Computed change in volume per atom, distance to the site's neighbours and substitution energy for a set of niobium-doped crystals

The following table reports calculated change in volume per atom, distance to the site's neighbours and substitution energy for 7 niobium-doped crystals. The calculations were made with PET-OMAD-S, and UPET was used throughout.

```
crystal	crystal structure	defect	change in volume (%)	mean distance to neighbours (Å)	substitution energy (eV)
TiO2	P4_2/mnm	Nb-doped, cell of 24 atoms	1.8	1.9837	1.334
ZrTa4C5	R-3m	Nb-doped, cell of 40 atoms	-0.6	2.2661	0.898
TiAlCu2	Heusler	Nb-doped, cell of 32 atoms	0.5	2.6396	0.861
TiCo2	cubic Laves	Nb-doped, cell of 24 atoms	0.5	2.7602	0.449
Ta3WMo3	R3m	Nb-doped, −2.25% biaxial strain in the (0001) plane, cell of 28 atoms	0.0	2.9322	0.158
GeSn2C	R3m	Nb-doped, cell of 28 atoms	-1.5	2.1448	0.065
Sc2C	CdI2 type	Nb-doped, cell of 27 atoms	-2.0	2.0923	-0.025
```

The substitution energy ranges from -0.025 eV for Nb-doped Sc2C to 1.334 eV for Nb-doped TiO2. Taken as a whole, the table shows a larger change in volume per atom for crystals whose substitution energy is higher. An exception is found in Nb-doped ZrTa4C5 and Nb-doped TiCo2. The substitution energy of Nb-doped ZrTa4C5 is higher (0.898 eV against 0.449 eV), but its change in volume per atom, at -0.6 %, is smaller than that of Nb-doped TiCo2, at 0.5 %. Averaged over the 3 crystals that contain titanium, the substitution energy amounts to 0.881 eV. For the others, the average is 0.274 eV. Each defect is taken to be neutral. In computing its energy, atoms are exchanged with the pure elements.